## Data on crystals of space group Amm2: mean nearest-neighbour distance, Young's modulus and formation energy

This table collects calculated mean nearest-neighbour distance, Young's modulus and formation energy for 8 crystals of space group Amm2, obtained with PET-OMat-S as implemented in UPET.

| crystal | mean nearest-neighbour distance (Å) | Young's modulus (GPa) | formation energy (eV/atom) |
|---|---|---|---|
| Zr4In2FeCo2Ni | 2.656 | 137.95 | −0.3567 |
| Fe5Co3NiPt | 2.500 | 133.77 | −0.0318 |
| AgAu2PdPt2 | 2.823 | 113.04 | −0.0180 |
| MgZr2In2CdNi4 | 2.625 | 100.33 | −0.2678 |
| Al3GaSb2As2 | 2.559 | 82.36 | −0.2644 |
| GaCu4Ag2Sn | 2.624 | 77.92 | 0.0149 |
| Cu5AuSn2 | 2.657 | 75.37 | −0.0093 |
| Al11In | 2.827 | 27.80 | 0.0695 |

Among these crystals, the highest Young's modulus belongs to Zr4In2FeCo2Ni, at 137.95 GPa, and the lowest to Al11In, at 27.80 GPa. In general, a higher formation energy goes with a lower Young's modulus in this table, though not in every case. One case against the tendency: Fe5Co3NiPt, with a higher formation energy than MgZr2In2CdNi4 (−0.0318 eV/atom against −0.2678 eV/atom), has a Young's modulus of 133.77 GPa, which is higher than the 100.33 GPa of MgZr2In2CdNi4.